Surface energy and mean nearest-neighbour distance of films with (110) faces that contain phosphorus

Using UPET 0.3.1 with PET-OMAD-S, we computed the surface energy and mean nearest-neighbour distance of 13 films with (110) faces that contain phosphorus. The table summarizes the results.

| crystal | crystal structure | film | surface energy (J/m²) | mean nearest-neighbour distance (Å) |
|---|---|---|---|---|
| YPbPSe(110) | P4/mmm | 11.8 Å | 0.4 | 2.82 |
| InP(110) | zinc blende | 16.7 Å | 0.7 | 2.53 |
| GaP(110) | zinc blende | 3.8 Å | 0.7 | 2.28 |
| CuSnP2(110) | I-42d | 7.9 Å | 0.8 | 2.28 |
| ScPO4(110) | I4_1/amd | 7.1 Å | 0.9 | 1.65 |
| AlPO4(110) | C222_1 | 10.2 Å | 0.9 | 1.58 |
| GaInP2(110) | Pmn2_1 | 7.1 Å | 1.0 | 2.42 |
| AlP(110) | zinc blende | 5.8 Å | 1.1 | 2.34 |
| LaIrP(110) | I4_1md | 4.4 Å | 1.2 | 2.46 |
| TaAsP(110) | C2/m | 12.3 Å | 1.6 | 2.53 |
| BP(110) | zinc blende | 4.8 Å | 2.2 | 1.91 |
| NbP(110) | I4_1md | 7.0 Å | 2.4 | 2.45 |
| TaNbP2(110) | Pmm2 | 10.5 Å | 2.5 | 2.47 |

In this set, the surface energy is highest for TaNbP2(110) (2.5 J/m²) and lowest for YPbPSe(110) (0.4 J/m²). For these crystals, knowing the mean nearest-neighbour distance says little about the surface energy. The mean nearest-neighbour distance of LaIrP(110) is 2.46 Å and that of NbP(110) is 2.45 Å, nearly equal, but the surface energies differ clearly, 1.2 J/m² versus 2.4 J/m².